## Crystals of space group R3m: mean nearest-neighbour distance, longitudinal speed of sound, elastic constant C33 and maximum zone-centre phonon frequency without LO shift

For 17 crystals of space group R3m, the following table gives the mean nearest-neighbour distance, longitudinal speed of sound, elastic constant C33 and maximum zone-centre phonon frequency without LO shift as calculated with PET-MAD-S 1.6 in UPET 0.3.1.

```
crystal     mean nearest-neighbour distance (Å)  longitudinal speed of sound (km/s)  C33 (GPa)  max. phonon at Γ, no LO shift (cm⁻¹)
Si7C3                                     1.977                               9.135        351                                825.84
B5SbAsP3                                  2.003                               8.642        372                                782.57
Al4P3N                                    2.187                               8.106        223                                705.84
Zr4HfCN4                                  2.281                               6.925        353                                550.57
NbMoSiC                                   2.272                               6.887        357                                625.49
ZrHf2Ti2N5                                2.200                               6.694        378                                556.98
Hf4TiC2N3                                 2.239                               6.066        404                                660.68
HfVSiN                                    2.231                               5.713        339                                565.66
ZrHfN2                                    2.117                               5.694        276                                525.24
VWCS                                      2.214                               5.396        325                                675.39
Ti2Pt2SiGe                                2.536                               5.241        281                                328.70
Zn2Cd2HgS5                                2.431                               4.165        119                                336.38
BaPH                                      1.905                               4.115         51                               2156.80
In5As4P                                   2.615                               4.088        104                                311.66
GaAuAsP                                   2.406                               3.977        157                                341.21
Zr4Te3SeS4                                2.664                               3.770         67                                313.37
InAuSb2                                   2.707                               2.919         66                                165.93
```

- The longitudinal speed of sound ranges from 2.919 km/s for InAuSb2 to 9.135 km/s for Si7C3.
- In most cases, a crystal with a higher longitudinal speed of sound also has a higher elastic constant C33.
- An exception is Si7C3: its longitudinal speed of sound of 9.135 km/s is higher than that of Hf4TiC2N3 (6.066 km/s), while its elastic constant C33 of 351 GPa is lower than that of Hf4TiC2N3 (404 GPa).
- For the crystals that contain carbon, 5 in number, the mean longitudinal speed of sound is 6.882 km/s, while the remaining crystals average 5.260 km/s.